### Comparing band gap and mean nearest-neighbour distance across crystals that contain selenium

The table lists the band gap and mean nearest-neighbour distance of 7 crystals that contain selenium. All values were calculated with PBEsol in Quantum ESPRESSO.

```
crystal       structure  band gap (eV)  mean nearest-neighbour distance (Å)
LiNbSe3            P4mm            0.0                                2.467
TaNbSe5            I4mm            0.0                                2.425
SbSe2F         P4_2/mmc            0.0                                2.511
Hg2Pb2Te2SeS       Pmm2            0.0                                2.729
Cd3HgTe2Se2          Pm            0.0                                2.688
YInSeS              R3m            0.5                                2.837
Sr2TeSe          P4/mmm            1.7                                3.208
```

The mean nearest-neighbour distance and the band gap tend to rise together. A crystal with a larger mean nearest-neighbour distance usually has a larger band gap too.